The table lists band gap, density, formation energy and volume per atom for 10 crystals that contain magnesium. I calculated every value with HSE06, running VASP.

```
crystal     structure  band gap (eV)  density (g/cm³)  formation energy (eV/atom)  volume per atom (Å³)
MgSc2O4           R3m          4.599            3.470                      -3.401                  12.2
Mg5TeS4          I4/m          2.980            3.264                      -1.383                  19.2
MgVO2            C2/m          2.855            4.635                      -2.703                   9.6
MgVSe2           C2/m          2.499            4.920                      -1.386                  19.7
MgHgSe2         I-42d          1.668            5.713                      -0.855                  27.8
MgCd2S3          Immm          1.646            4.911                      -0.909                  19.5
Mg2AsP7            P1          1.086            2.828                      -0.360                  20.0
MgGeSb2         I-42d          0.943            4.515                      -0.133                  31.3
MgGa2SiAs4       Ama2          0.778            4.397                      -0.387                  23.2
MgIn2SnAs4       Aem2          0.685            4.989                      -0.379                  28.0
```

MgGeSb2 has the highest formation energy in the table, at -0.133 eV/atom, and MgSc2O4 the lowest, at -3.401 eV/atom. There is a tendency for a larger volume per atom to come with a higher formation energy. Compare MgHgSe2 with Mg2AsP7. The volume per atom of MgHgSe2 is larger (27.8 Å³ against 20.0 Å³), and still its formation energy of -0.855 eV/atom is lower than that of Mg2AsP7, which is -0.360 eV/atom. A mean formation energy of -0.375 eV/atom holds for the 3 crystals that contain arsenic, compared with -1.539 eV/atom for the others.